### Table of minimum optical phonon frequency and density of states near the Fermi level for crystals that contain platinum

The minimum optical phonon frequency and density of states near the Fermi level given below were computed for 10 crystals that contain platinum at the HSE06 level, with the unnamed plane-wave code used for all runs.

| crystal | min. optical phonon at Γ (cm⁻¹) | DOS within 0.2 eV of the Fermi level (states/eV per atom) |
|---|---|---|
| Fe2PtSn (F-43m) | -143.71 | 0.33 |
| Al3Pt5 (Cmmm) | 44.74 | 0.25 |
| SrGa2Pt3 (P6/mmm) | 47.99 | 0.23 |
| PdPt3 (I4/mmm) | 63.50 | 1.16 |
| Al2CuPt3 (P4/mmm) | 67.98 | 0.22 |
| AgPt (P4/nmm) | 76.54 | 0.43 |
| Al4Ni3Pt (Cmmm) | 84.99 | 0.28 |
| PtMo (Pmma) | 99.79 | 0.40 |
| Ag3Pt (I4/mmm) | 107.46 | 0.23 |
| PtRh2 (Immm) | 128.88 | 1.14 |

When minimum optical phonon frequency is compared with density of states near the Fermi level, no clear pattern is found for these crystals. The highest minimum optical phonon frequency in the table is found for PtRh2 (128.88 cm⁻¹), and the lowest minimum optical phonon frequency for Fe2PtSn (-143.71 cm⁻¹).

Negative values in the phonon table are used to denote imaginary frequencies, and an imaginary frequency indicates that the structure is not stable in this form.